For 12 crystals that contain lithium, we calculated the transverse speed of sound and minimum optical phonon frequency with SevenNet-l3i5, using SevenNet, and the results are collected in the table below.

```
crystal,structure,transverse speed of sound (km/s),min. optical phonon at Γ (cm⁻¹)
Li2NbBiO6,P4/m,3.409,-241.48
Li2TaNbO6,P4/m,4.123,-207.66
Sr2Li2SeSF2,P4mm,2.762,79.04
LiInSe2,P-4m2,1.819,64.62
LiNi2Si,P6_3/mmc,3.203,89.34
Li3La2YO6,C2/m,2.476,84.72
Li11Co2,I-43m,3.079,88.79
LiScTaS4,P2/m,2.252,65.78
Li6BiAsO8,P2,3.165,101.59
Li2Sn2O5,Ccc2,2.230,57.43
Li2TiAl,Heusler,2.924,173.61
LiInSnO4,Pmc2_1,3.010,53.60
```

No clear connection between the transverse speed of sound and the minimum optical phonon frequency emerges from these values. The 6 crystals that contain oxygen have a mean minimum optical phonon frequency of -25.30 cm⁻¹, while the others average 93.53 cm⁻¹. Among these crystals, Li2TiAl has the highest minimum optical phonon frequency at 173.61 cm⁻¹, while Li2NbBiO6 has the lowest at -241.48 cm⁻¹.

In the phonon table, negative frequencies stand for imaginary modes, which indicate that the structure is not stable in this form.